**Calculated band gap and formation energy for crystals that contain indium**

This table gives calculated values of the band gap and formation energy for 14 crystals that contain indium. All calculations were carried out with RPBE+D3 in GPAW.

| crystal | structure | band gap (eV) | formation energy (eV/atom) |
|---|---|---|---|
| InSe | zinc blende | 0.00 | -0.306 |
| InTe | R3m | 0.26 | -0.386 |
| InP | R-3m | 0.64 | -0.196 |
| AlInO3 | R32 | 2.44 | -2.109 |
| Al2GaInO6 | R3 | 2.95 | -2.220 |
| AlInO3 | R3c | 2.40 | -2.149 |
| Li2LaIn | Heusler | 0.00 | -0.424 |
| GaInSb2 | P3m1 | 0.00 | -0.136 |
| InSe | R3m | 0.30 | -0.566 |
| Al2GaInSe6 | P1 | 1.35 | -0.740 |
| AlGaIn2O6 | R3 | 1.95 | -1.853 |
| NaSrIn3P4 | P-43m | 0.42 | -0.342 |
| AlInSe3 | Cc | 1.21 | -0.730 |
| GaInO3 | R32 | 1.46 | -1.593 |

The formation energy ranges from -2.220 eV/atom for Al2GaInO6 to -0.136 eV/atom for GaInSb2. As the band gap becomes larger, the formation energy mostly becomes lower, with some exceptions. The trend does not hold everywhere. Compare InP and Li2LaIn, with a band gap of 0.64 eV and 0.00 eV respectively. Although InP has the larger band gap, its formation energy of -0.196 eV/atom is higher than the -0.424 eV/atom found for Li2LaIn. Averaged over the 5 crystals that contain oxygen, the formation energy is -1.985 eV/atom. The remaining crystals average -0.425 eV/atom.

Band gaps from RPBE+D3 are normally underestimated when compared with measurement.